# Computed elastic constant C11 and elastic constant C33 for crystals that contain aluminium

Calculated values of elastic constant C11 and elastic constant C33 for 14 crystals that contain aluminium are collected in the table. The calculations used SevenNet-l3i5 in SevenNet.

| crystal | structure | C11 (GPa) | C33 (GPa) |
|---|---|---|---|
| AlGaInAs3 | P3m1 | 96.6 | 102.21 |
| Hf2NbAlN4 | I-4m2 | 462.5 | 527.19 |
| AlTlSiO4 | P6_3 | 100.5 | 180.45 |
| Al6CuW | P4/mmm | 167.9 | 137.93 |
| SrZnAlSi2 | P3m1 | 95.7 | 85.09 |
| Al2GaInN4 | P3m1 | 284.1 | 313.65 |
| Al2SbP | R3m | 97.0 | 103.08 |
| LaAlSe3 | P6_3/mmc | 55.4 | 72.29 |
| AlGaSbAs | R3m | 88.9 | 94.21 |
| Y2AlGaN4 | P3m1 | 186.2 | 216.51 |
| MnAlCoCu | P4mm | 196.1 | 140.31 |
| Hf4Al2CN | P-3m1 | 215.4 | 227.08 |
| Al3S2 | R32 | 32.3 | 80.48 |
| TiAlAs2 | P-4m2 | 82.9 | 99.71 |

A tendency is clear: where the elastic constant C33 is higher, the elastic constant C11 is mostly higher too. Compare TiAlAs2 with SrZnAlSi2: TiAlAs2 has the higher elastic constant C33, 99.71 GPa against 85.09 GPa, and still its elastic constant C11 (82.9 GPa) is lower than that of SrZnAlSi2 (95.7 GPa). At the top of the range, Hf2NbAlN4 reaches an elastic constant C11 of 462.5 GPa. At the bottom stands Al3S2 with 32.3 GPa.